Volume per atom, formation energy and Debye temperature in crystals that contain oxygen

For this comparison I took 11 crystals that contain oxygen and calculated their volume per atom, formation energy and Debye temperature with MACE-MPA-0, using MACE.

<table>
<tr><th>crystal</th><th>structure</th><th>volume per atom (Å³)</th><th>formation energy (eV/atom)</th><th>elastic Debye temperature (K)</th></tr>
<tr><td>BaSrCu2O4</td><td>P-1</td><td>15.9</td><td>-1.800</td><td>349.8</td></tr>
<tr><td>Ca4Se3O</td><td>Pm-3m</td><td>23.9</td><td>-2.048</td><td>357.5</td></tr>
<tr><td>Ca5CdO6</td><td>Cm</td><td>16.6</td><td>-2.722</td><td>384.3</td></tr>
<tr><td>Ba2SnPbO6</td><td>P4/mmm</td><td>15.6</td><td>-2.072</td><td>391.8</td></tr>
<tr><td>MgCdS2O8</td><td>Amm2</td><td>12.5</td><td>-1.797</td><td>406.6</td></tr>
<tr><td>BaTiO3</td><td>R3m</td><td>13.5</td><td>-3.232</td><td>407.9</td></tr>
<tr><td>Lu2TaNbO8</td><td>Immm</td><td>13.0</td><td>-3.300</td><td>452.6</td></tr>
<tr><td>HfTi2NbO8</td><td>C2/m</td><td>11.7</td><td>-3.161</td><td>547.9</td></tr>
<tr><td>Sc3Zn2GaO8</td><td>R-3m</td><td>11.9</td><td>-2.756</td><td>568.1</td></tr>
<tr><td>KLaTi2O6</td><td>P4/mmm</td><td>12.2</td><td>-3.201</td><td>635.4</td></tr>
<tr><td>TiSiO4</td><td>Cmmm</td><td>9.3</td><td>-2.942</td><td>953.4</td></tr>
</table>

Of all the crystals in the table, TiSiO4 has the highest Debye temperature, 953.4 K. The lowest Debye temperature, 349.8 K, belongs to BaSrCu2O4. I see a general tendency for the Debye temperature to be lower when the volume per atom is larger. It is a tendency, not a law.

KLaTi2O6 and HfTi2NbO8 break the pattern. With 12.2 Å³, KLaTi2O6 has the larger volume per atom (against 11.7 Å³ for HfTi2NbO8), while its Debye temperature of 635.4 K is higher than the 547.9 K of HfTi2NbO8. On average, the Debye temperature is 636.1 K for the 4 crystals that contain titanium and 415.8 K for the rest. I should add that calculations of this kind say nothing about whether every one of these crystals can be made. Some exist only on paper.